### A table of band gap on the k-point mesh and maximum atomic spin moment for crystals of four elements

For 8 crystals of four elements, the following table gives the band gap on the k-point mesh and maximum atomic spin moment as calculated with PBE+U in VASP. A gap below 0.1 eV counts as zero.

| crystal | structure | gap on the k-point mesh (eV) | max. spin moment of an atom (μB) |
|---|---|---|---|
| Eu2MgMoO6 | Fm-3m | 0.84 | 6.7 |
| Li2MnS2O8 | P2_1/c | 5.00 | 4.7 |
| Rb4MnNi3F12 | R-3m | 4.46 | 4.7 |
| VFeO2F4 | P3_1 | 1.96 | 4.3 |
| Cs2Li3MnO4 | Ibam | 1.69 | 3.7 |
| RbCrTl2F6 | Fm-3m | 3.42 | 2.9 |
| Ni2AgAuO4 | P6_3/mmc | 0.00 | 1.6 |
| VPb3O4F3 | R3 | 3.65 | 0.0 |

For these crystals, the band gap on the k-point mesh and the maximum atomic spin moment appear to vary independently of each other. The 3 crystals that contain manganese have a mean band gap on the k-point mesh of 3.72 eV. The others average 1.97 eV. Of all the crystals in the table, Li2MnS2O8 has the largest band gap on the k-point mesh at 5.00 eV, while Ni2AgAuO4 has the smallest band gap on the k-point mesh at 0.00 eV.